### Worked example: density of states near the Fermi level and mean nearest-neighbour distance of crystals that contain titanium

In the table that follows, each of 12 crystals that contain titanium is listed with its density of states near the Fermi level and mean nearest-neighbour distance, as calculated in SIESTA with vdW-DF.

| crystal | structure | DOS within 0.2 eV of the Fermi level (states/eV per atom) | mean nearest-neighbour distance (Å) |
|---|---|---|---|
| ScTi5 | P-62m | 1.1 | 2.92 |
| Ti2CoCu3W2 | I4mm | 0.9 | 2.58 |
| TiNbAl2Ru4 | P4/mmm | 0.7 | 2.69 |
| TiTaW2 | Pmmm | 1.3 | 2.79 |
| Ti4C3O | Cmmm | 0.4 | 2.16 |
| TiCu2Mo | Pmn2_1 | 1.2 | 2.63 |
| TiVO4 | Imm2 | 0.3 | 1.91 |
| TiVO4 | I-4m2 | 0.6 | 1.94 |
| Ti2BiSbO6 | Cm | 0.4 | 2.01 |
| Ti2VN3 | I4/mmm | 0.6 | 2.09 |
| Sr2TiRuO6 | I4/m | 0.3 | 2.13 |
| HfTiN2 | P4/mmm | 0.4 | 2.23 |

Taking the 5 crystals that contain oxygen as one group, we find a mean density of states near the Fermi level of 0.4 states/eV per atom, and for all other crystals 0.9 states/eV per atom. The density of states near the Fermi level and the mean nearest-neighbour distance tend to rise together: where the density of states near the Fermi level is higher, the mean nearest-neighbour distance is usually larger too. TiVO4 (I-4m2) and Sr2TiRuO6 go against this tendency. TiVO4 (I-4m2) has the higher density of states near the Fermi level (0.6 states/eV per atom against 0.3 states/eV per atom), yet its mean nearest-neighbour distance is smaller: 1.94 Å against 2.13 Å.